**A table of volumes per atom for crystals that contain lanthanum**

The following table gives calculated values for the volumes per atom of 8 crystals that contain lanthanum. The calculations were carried out in VASP 6.6.1 with LDA. Unlike the other columns, the mean atomic mass does not come from the calculations but from the formula of each crystal.

| crystal | structure | mean atomic mass (u) | volume per atom (Å³) |
|---|---|---|---|
| LiLaP2O7 | I-4m2 | 29 | 10.214 |
| La2AlRuO6 | P4/mmm | 50 | 11.127 |
| La2ScAlO6 | R-3 | 45 | 11.616 |
| LaYSi2O7 | C2 | 36 | 13.325 |
| RbLaO2 | R-3m | 64 | 18.663 |
| LaY | WC type | 114 | 31.301 |
| NaLaI4 | Pmc2_1 | 112 | 36.749 |
| SrLa | CsCl type | 113 | 39.659 |

Of the crystals in the table, SrLa has the largest volume per atom, 39.659 Å³, and LiLaP2O7 has the smallest, 10.214 Å³. When we compare volume per atom and mean atomic mass, we find that the two tend to rise together: a larger volume per atom mostly goes with a higher mean atomic mass. The tendency does not hold for every pair. Compare LaYSi2O7 and La2AlRuO6: LaYSi2O7 has the larger volume per atom (13.325 Å³ against 11.127 Å³), while its mean atomic mass is lower (36 u against 50 u). It is useful to divide the table into two groups. For the 5 crystals that contain oxygen, the mean volume per atom is 12.989 Å³. For the other crystals it is 35.903 Å³.